Here we have calculated the gap between filled and empty levels and maximum atomic spin moment for 10 point defects in crystals that contain oxygen, using HSE06 as the method and the unnamed code as the program, and collected the results in a table. The structures used here were not relaxed with the same method but had been relaxed beforehand with r2SCAN.

| crystal | crystal structure | defect | gap between filled and empty levels (eV) | max. spin moment of an atom (μB) |
|---|---|---|---|---|
| LiLa2FeO6 | R-3 | Fe-on-La antisite, cell of 40 atoms | 2.51 | 4.2 |
| BiFeO3 | R3c | Fe vacancy, cell of 39 atoms | 1.25 | 3.9 |
| LiNbO3 | R3c | Rh-doped, cell of 70 atoms | 2.40 | 1.6 |
| Ca2SnO4 | Pbam | C-doped, cell of 56 atoms | 2.56 | 1.2 |
| LaClO | P4/nmm | S-doped, cell of 48 atoms | 1.77 | 0.7 |
| Ba2CaMoO6 | I4/m | O vacancy (6-fold site), cell of 29 atoms | 0.00 | 0.5 |
| Ba3MgTaNbO9 | P3m1 | Ba vacancy (site 2 of 3), cell of 29 atoms | 0.00 | 0.5 |
| Al5HO8 | P6_3mc | Zn-doped, cell of 28 atoms | 0.53 | 0.3 |
| Cs3NbO8 | I-42m | Cs vacancy (12-fold site), cell of 47 atoms | 0.00 | 0.1 |
| ThO2 | fluorite | H-doped, cell of 24 atoms | 0.00 | 0.0 |

- Reading down the column, we find that the maximum atomic spin moment is largest for the Fe-on-La antisite in LiLa2FeO6, at 4.2 μB, and smallest for H-doped ThO2, at 0.0 μB.
- As a rule of thumb for this table, a larger gap between filled and empty levels mostly comes with a larger maximum atomic spin moment, even if not every pair of crystals follows it.
- The comparison of C-doped Ca2SnO4 with the Fe vacancy in BiFeO3 goes against the trend. Although C-doped Ca2SnO4 has the larger gap between filled and empty levels of the two, 2.56 eV rather than 1.25 eV, its maximum atomic spin moment is smaller: 1.2 μB against 3.9 μB.